EAM calculations in LAMMPS 22 Jul 2025 supplied the lattice parameter b and volume per atom of the 13 crystals of space group Fmmm that contain tungsten in the following table.

| crystal | b (Å) | volume per atom (Å³) |
|---|---|---|
| W4Mo | 4.47 | 15.845 |
| W3Mo4 | 4.47 | 15.749 |
| W6Mo | 4.47 | 15.847 |
| ReW2 | 4.37 | 14.861 |
| Ta2W3 | 4.55 | 16.611 |
| TiW6 | 4.50 | 16.090 |
| AlW6 | 4.50 | 16.212 |
| W4Mo3 | 4.47 | 15.843 |
| Ta2W | 4.60 | 17.162 |
| W5Mo2 | 4.47 | 15.810 |
| Ti3W4 | 4.56 | 16.593 |
| Ti2W3 | 4.56 | 16.574 |
| AgW2 | 4.56 | 16.836 |

On the whole, the lattice parameter b is larger where the volume per atom is larger. A departure from this is found for Ta2W3 and Ti2W3. Although the volume per atom of Ta2W3 is larger (16.611 Å³ versus 16.574 Å³), its lattice parameter b is smaller (4.55 Å versus 4.56 Å). No crystal in the table exceeds Ta2W in volume per atom (17.162 Å³), and none falls below ReW2 (14.861 Å³).